**Maximum atomic spin moments computed for crystals that contain titanium**

For 12 crystals that contain titanium, maximum atomic spin moments were calculated with PBE using SIESTA. The results are given below. Structural relaxation was performed separately, with PBEsol. Mean atomic mass is listed for reference. It is determined by the formula and not by the calculations.

```
crystal               mean atomic mass (u)  max. spin moment of an atom (μB)
TiCo6SiGe5 (P6mm)                    60.98                              0.26
Ti3Co2PdGe3 (Amm2)                   65.09                              0.40
TiCo8W3 (P-4m2)                      89.24                              0.41
ZrTi2NbO8 (I-4m2)                    33.99                              0.49
Hf2Ti4TaNbO16 (Imm2)                 44.93                              0.50
SrHfTi2O6 (R32)                      45.78                              0.54
TiCo2 (P6_3/mmc)                     55.24                              0.58
Zr2Ti2VN5 (Imm2)                     39.92                              1.09
ZrHfTi2VN5 (Imm2)                    48.64                              1.11
La2TiFeO6 (Fm-3m)                    47.75                              3.55
TiFeO3 (R3c)                         30.34                              3.59
TiFeO3 (Pnma)                        30.34                              3.59
```

Averaged over the 3 crystals that contain iron, the maximum atomic spin moment is 3.58 μB. Averaged over the rest, it is 0.60 μB. Maximum atomic spin moment and mean atomic mass tend to move in opposite directions in this table. The tendency does not hold for ZrHfTi2VN5 compared with ZrTi2NbO8. Although the maximum atomic spin moment of ZrHfTi2VN5 is larger (1.11 μB against 0.49 μB), its mean atomic mass, 48.64 u, is higher than the 33.99 u of ZrTi2NbO8.